Calculations with SevenNet-l3i5 in SevenNet 0.13.0 give the minimum optical phonon frequency and density of the 19 crystals of space group I4mm collected in the table. The mean atomic mass is not a result of the calculations. It follows directly from the chemical formula.

```
crystal     mean atomic mass (u)  min. optical phonon at Γ (cm⁻¹)  density (g/cm³)
Mg2ZrTiO6                     28                           −141.4            3.340
TiWO5                         45                           −186.1            4.090
KScIrO4                       49                           −203.9            6.191
SrCeNiO4                      50                           −108.8            6.252
WSnO5                         55                           −133.9            4.714
Al4CoNiPd2                    55                             73.1            6.859
KYIrO4                        55                            −96.8            6.702
FeCoNi                        58                            223.7            8.797
CrAlMo                        58                            163.6            6.939
TiTaNbC3                      60                            123.4            8.987
TaNbVC3                       60                            108.4            9.303
KLaIrO4                       62                             59.8            7.216
ZrHfNbN3                      67                            102.2            9.573
CeNi2SiGe                     72                             62.1            7.398
ZnSn2PbO4                     72                             30.8            6.402
ZrSnPb2O6                     72                            −86.6            8.142
SnPbSO2                       78                           −129.6            7.442
HfTaNbC3                      81                            108.4           11.496
HfTaNbSi3                     89                             34.2            8.325
```

As a rule, though not always, the crystals whose minimum optical phonon frequency is higher are also those whose density is higher. Not every pair fits, however. For Al4CoNiPd2 and ZrSnPb2O6 the minimum optical phonon frequency is 73.1 cm⁻¹ and −86.6 cm⁻¹, and the density is 6.859 g/cm³ and 8.142 g/cm³, so the higher minimum optical phonon frequency here goes with the lower density.

Along KScIrO4 −203.9 cm⁻¹, KYIrO4 −96.8 cm⁻¹, KLaIrO4 59.8 cm⁻¹, where one element moves down its group while the rest stay the same, the minimum optical phonon frequency increases step by step. The 10 crystals that contain oxygen have a mean minimum optical phonon frequency of −99.7 cm⁻¹, the others one of 111.0 cm⁻¹. No crystal in the table exceeds FeCoNi in minimum optical phonon frequency, which reaches 223.7 cm⁻¹ there, and none falls below KScIrO4, at −203.9 cm⁻¹.

Readers should take any negative value among these phonon frequencies to be an imaginary frequency. Its presence means that this form of the structure is not stable.